### Computed estimated Vickers hardness and lattice parameter a of crystals of space group P3m1

The following estimated Vickers hardness and lattice parameter a of 16 crystals of space group P3m1 were calculated with VASP 6.6.1 at the PBE level. The mean atomic mass is not a calculated result but follows from the formula.

| crystal | estimated Vickers hardness (GPa) | mean atomic mass (u) | a (Å) |
|---|---|---|---|
| AlBP2 | 10.78 | 24.93 | 3.52 |
| Al3AsPN | 5.61 | 33.47 | 3.69 |
| AlGa2N3 | 16.32 | 34.74 | 3.19 |
| Al3As2P | 6.36 | 43.63 | 4.00 |
| AlGa2AsP2 | 7.00 | 50.55 | 3.95 |
| AlGaInP3 | 6.27 | 50.74 | 3.99 |
| AlInP2 | 5.61 | 50.94 | 4.04 |
| Al2Ga4As3P3 | 6.63 | 54.21 | 3.96 |
| SiGe2 | 8.02 | 57.78 | 3.98 |
| Ga3As2N | 5.20 | 62.17 | 3.81 |
| Ga2BAs3 | 7.38 | 62.50 | 3.85 |
| Al2BSb2As | 5.82 | 63.87 | 4.05 |
| Ga3AlAs4 | 5.98 | 66.98 | 4.05 |
| AlGaSbAs | 5.00 | 73.35 | 4.22 |
| AlIn2As3 | 4.33 | 80.23 | 4.27 |
| In2SbP | 3.34 | 95.59 | 4.44 |

AlGa2N3 has the highest estimated Vickers hardness in the table (16.32 GPa), and In2SbP has the lowest estimated Vickers hardness (3.34 GPa). Crystals with a larger lattice parameter a mostly have a lower estimated Vickers hardness, though not without exception.

Al3As2P and Ga3As2N go against this tendency: Al3As2P has the larger lattice parameter a (4.00 Å against 3.81 Å), yet its estimated Vickers hardness is higher (6.36 GPa against 5.20 GPa). The mean estimated Vickers hardness is 9.04 GPa for the 3 crystals that contain nitrogen and 6.35 GPa for all others.